Work function and density of states near the Fermi level of films with (0001) faces that contain ruthenium

For 10 films with (0001) faces that contain ruthenium, the table gives work function and density of states near the Fermi level. The values come from PBE calculations that I run in GPAW.

| crystal | crystal structure | film | work function (eV) | DOS within 0.2 eV of the Fermi level (states/eV per atom) |
|---|---|---|---|---|
| Co2Ru(0001) | CdI2 type | 12.5 Å | 4.960 | 1.54 |
| Ru(0001) | hcp | 8.6 Å | 4.966 | 1.27 |
| RhRu(0001) | – | 9 Å, Rh at the surface | 5.092 | 1.26 |
| GaRu3(0001) | P6_3/mmc | 4.4 Å | 4.793 | 1.24 |
| Ru3Mo2(0001) | – | 11 Å, Mo at the surface | 4.902 | 1.16 |
| Ir2Ru3(0001) | – | 11 Å, Ir at the surface | 5.423 | 1.10 |
| PdRu(0001) | – | 9 Å, Pd at the surface | 5.058 | 1.10 |
| RuMo(0001) | – | 9 Å, Mo at the surface | 4.937 | 0.92 |
| Pt2Ru3(0001) | – | 11 Å, Pt at the surface | 5.380 | 0.86 |
| Ru3Re(0001) | P6_3/mmc | 6.5 Å | 4.893 | 0.80 |

In this table, the density of states near the Fermi level does not follow the work function in any clear way. Nearly the same work function, 4.902 eV for Ru3Mo2(0001) and 4.893 eV for Ru3Re(0001), comes here with clearly different values of density of states near the Fermi level: 1.16 states/eV per atom and 0.80 states/eV per atom.